This table gives calculated formation energy and mean nearest-neighbour distance for 10 crystals of space group Pmm2. The calculations used LDA and were run in CP2K.

```
crystal    formation energy (eV/atom)  mean nearest-neighbour distance (Å)
MgZnSeS                         -1.03                               2.3843
TiSiS2                          -0.82                               2.4251
CoNiAsP                         -0.40                               2.2977
ZnHgTeS                         -0.39                               2.4663
Al2Ni3Cu3                       -0.35                               2.4779
SnPbTeSe                        -0.34                               2.9498
TiAl3                           -0.27                               2.7407
Hg4SeS3                         -0.25                               2.5371
Ge5Sn3                           0.05                               2.5185
SiSn                             0.15                               2.5206
```

As a rule, though with some exceptions, the formation energy is higher for crystals whose mean nearest-neighbour distance is larger. The tendency does not hold for SnPbTeSe and Ge5Sn3: SnPbTeSe has the larger mean nearest-neighbour distance of the two, 2.9498 Å against 2.5185 Å, but its formation energy, -0.34 eV/atom, is lower than that of Ge5Sn3, 0.05 eV/atom. At 0.15 eV/atom, SiSn has the highest formation energy in the table, and MgZnSeS, at -1.03 eV/atom, has the lowest.